Below: density, formation energy and lattice parameter a for 9 crystals of space group P4/mmm that contain aluminium, as calculated with MS2 in VASP. Unlike the other columns, the mean atomic mass followed directly from the formula.

```
crystal   density (g/cm³)  mean atomic mass (u)  formation energy (eV/atom)   a (Å)
Ti2AlRu3            8.456                    71                      -0.808  3.0356
Al3Ni2Pt            8.685                    66                      -0.747  2.9034
TiAl3Ni2            5.212                    41                      -0.580  2.8498
Ta2AlRu3           13.004                   115                      -0.559  3.0960
NbAl3Ni2            6.069                    49                      -0.556  2.8581
TaAl3Ni2            7.963                    63                      -0.521  2.8409
TiAl                3.880                    37                      -0.422  2.8011
AlRu3Mo2           10.289                    87                      -0.179  2.8879
MnAl                5.365                    41                      -0.137  2.7890
```

Crystals with a larger lattice parameter a mostly had a higher mean atomic mass as well. Ti2AlRu3 and AlRu3Mo2 were one exception. Although Ti2AlRu3 had the larger lattice parameter a (3.0356 Å, against 2.8879 Å for AlRu3Mo2), its mean atomic mass of 71 u was lower than the 87 u of AlRu3Mo2. Ta2AlRu3 came out with the largest lattice parameter a (3.0960 Å), while MnAl had the smallest lattice parameter a (2.7890 Å).